# Calculated product of resistivity and mean free path, Fermi velocity and Drude plasma energy of crystals of two elements

Consider the 11 crystals of two elements in the table below, whose product of resistivity and mean free path, Fermi velocity and Drude plasma energy have been obtained from revPBE calculations run in SIESTA.

```
crystal     structure  resistivity × mean free path (×10⁻¹⁶ Ω m²)  mean Fermi velocity (×10⁵ m/s)  Drude plasma energy (eV)
NiMo           P4/mmm                                         5.7                           3.736                       6.6
AlCu             R-3m                                         7.8                           9.440                       8.3
Al2Pt    antifluorite                                         8.4                           9.832                       7.9
LiHg        CsCl type                                         9.2                          12.197                       8.2
LiBi           P4/mmm                                        10.2                          12.375                       8.2
CaHg        CsCl type                                        10.7                           7.843                       6.5
LaHg        CsCl type                                        11.2                           3.398                       4.7
MoC           WC type                                        16.7                           5.465                       4.1
MoGe          WC type                                        20.0                           3.749                       3.2
ZrC         rock salt                                        32.1                           5.666                       3.1
Ca2N             R-3m                                        32.5                           4.909                       2.7
```

- Broadly speaking, the crystals with a higher Drude plasma energy are those with a smaller product of resistivity and mean free path, though the link is a tendency rather than a rule.
- LiHg and NiMo go against this tendency. LiHg has the higher Drude plasma energy (8.2 eV against 6.6 eV), yet its product of resistivity and mean free path is larger: 9.2 ×10⁻¹⁶ Ω m² against 5.7 ×10⁻¹⁶ Ω m².
- Of all the crystals in the table, AlCu has the highest Drude plasma energy, 8.3 eV, and Ca2N the lowest, 2.7 eV.